# Crystals of space group Pm-3m: formation energy, Young's modulus and lattice parameter a

Below are 8 crystals of space group Pm-3m with their formation energy, Young's modulus and lattice parameter a, all calculated with r2SCAN+rVV10 using the unnamed plane-wave code.

| crystal | formation energy (eV/atom) | Young's modulus (GPa) | a (Å) |
|---|---|---|---|
| Sn3PbTe4 | -0.328 | 75.0 | 6.3734 |
| Yb3SnO | -1.837 | 133.1 | 4.7294 |
| SnPb3Te4 | -0.435 | 69.9 | 6.4542 |
| Mg3ZnO4 | -2.668 | 296.1 | 4.2126 |
| Mg3SnO | -1.172 | 133.4 | 4.3336 |
| Ti4C3N | -1.340 | 507.8 | 4.2940 |
| Ca3SnO | -1.848 | 123.8 | 4.7984 |
| Ti4CN3 | -1.817 | 532.8 | 4.2463 |

As a tendency, the Young's modulus is lower where the lattice parameter a is larger. Ti4C3N breaks this tendency: its lattice parameter a is larger than that of Mg3ZnO4 (4.2940 Å against 4.2126 Å), yet its Young's modulus is higher (507.8 GPa against 296.1 GPa). The lattice parameter a of Mg3ZnO4, 4.2126 Å, is close to that of Ti4C3N, 4.2940 Å. The Young's modulus is not: 296.1 GPa for Mg3ZnO4, 507.8 GPa for Ti4C3N.